This table gives calculated values of the defect formation energy and maximum gap near the Fermi level for 17 fluorine interstitials, obtained with PBEsol in VASP.

```
crystal	crystal structure	defect	defect formation energy (eV)	max. gap near the Fermi level (eV)
BN	zinc blende	F interstitial, cell of 55 atoms	9.79	2.3
SiO2	P4_2/mnm	F interstitial, cell of 25 atoms	5.34	3.7
MgO	rock salt	F interstitial, cell of 33 atoms	2.32	3.0
Si2GeN4	Imma	F interstitial, cell of 29 atoms	1.95	1.8
Ga3InO6	R3	F interstitial, cell of 41 atoms	1.80	1.9
Ga2InN3	P-3m1	F interstitial, cell of 25 atoms	1.75	1.0
Sc3AlO6	R3	F interstitial, cell of 41 atoms	0.61	4.1
NaAuF4	I4/mcm	F interstitial, cell of 25 atoms	0.57	1.9
Ba2CaWO6	I4/m	F interstitial, cell of 31 atoms	-0.60	1.4
CdS	wurtzite	F interstitial, cell of 37 atoms	-1.22	1.2
ZnCdHgS3	P3m1	F interstitial, cell of 25 atoms	-1.22	0.6
Sc3GaN4	P-43m	F interstitial, cell of 33 atoms	-1.47	2.5
Si	I4_1/amd	F interstitial, −0.8% biaxial strain in the (001) plane, cell of 33 atoms	-1.52	0.3
CdSe	wurtzite	F interstitial, cell of 37 atoms	-1.53	0.6
Si3Ge	R3m	F interstitial, cell of 29 atoms	-1.69	0.4
CuI	zinc blende	F interstitial, cell of 33 atoms	-1.70	1.3
VF2	rutile	F interstitial, +0.5% biaxial strain in the (001) plane, cell of 25 atoms	-3.14	0.4
```

No crystal in the table exceeds the defect formation energy of the F interstitial in BN, which is 9.79 eV, and none falls below that of the F interstitial in VF2, which is −3.14 eV. As a rule, a higher defect formation energy goes with a larger maximum gap near the Fermi level, though not in every case.

The tendency does not hold for the F interstitial in Ga2InN3 and the F interstitial in Sc3GaN4. The defect formation energy of the F interstitial in Ga2InN3, 1.75 eV, is higher than that of the F interstitial in Sc3GaN4, −1.47 eV, but its maximum gap near the Fermi level, 1.0 eV, is smaller than the 2.5 eV of the F interstitial in Sc3GaN4. Of the crystals in the table, 4 contain nitrogen. Their mean defect formation energy is 3.00 eV, against −0.15 eV for the remaining crystals. All defects considered are neutral. Their energies are given for atoms exchanged with the pure elements.